Computed distance to the site's neighbours, change in volume per atom and density of states near the Fermi level for a set of point defects in crystals that contain gold

Listed below are 13 point defects in crystals that contain gold together with their distance to the site's neighbours, change in volume per atom and density of states near the Fermi level, as calculated with PBEsol in VASP.

| crystal | crystal structure | defect | mean distance to neighbours (Å) | change in volume (%) | DOS within 0.4 eV of the Fermi level (states/eV per atom) |
|---|---|---|---|---|---|
| NiAuO2 | P-4m2 | 6.25% Cl | 2.0913 | 4.1 | 0.639 |
| BeAu | P2_13 | 6.25% In | 2.6966 | 1.3 | 0.135 |
| Cu5AuSn6 | P-3m1 | 5.56% Sb | 2.7503 | 0.1 | 0.324 |
| Cu2AuSn3 | P6_3/mmc | Sb-doped, cell of 36 atoms | 2.7638 | 0.3 | 0.326 |
| CuAu3 | Cu3Au type | Ni-doped, cell of 32 atoms | 2.8000 | -0.3 | 0.369 |
| Au3Pt | Cu3Au type | Zn-doped, cell of 32 atoms | 2.8359 | -0.2 | 0.361 |
| InAuSn2 | P-6m2 | 12.5% Zn | 2.8453 | -0.4 | 0.448 |
| CuAuSn2 | P3m1 | 5.56% Bi | 2.8502 | 0.7 | 0.333 |
| Au | fcc | 12.5% Co | 2.8505 | -3.7 | 0.722 |
| AgAu2 | Immm | 10% Ga | 2.8550 | -0.4 | 0.274 |
| InCdAu2Sn | P-6m2 | 25% Ag | 2.8832 | -0.4 | 0.390 |
| InAu2Sb | Pmmn | 25% Pb | 2.9700 | 1.6 | 0.391 |
| Mg2Au3 | P-3m1 | 8.33% Pb | 3.0881 | 1.2 | 0.329 |

No clear connection between the change in volume per atom and the density of states near the Fermi level emerges from these data. Of the crystals in the table, Au with 12.5% Co has the highest density of states near the Fermi level, at 0.722 states/eV per atom, and BeAu with 6.25% In the lowest, at 0.135 states/eV per atom.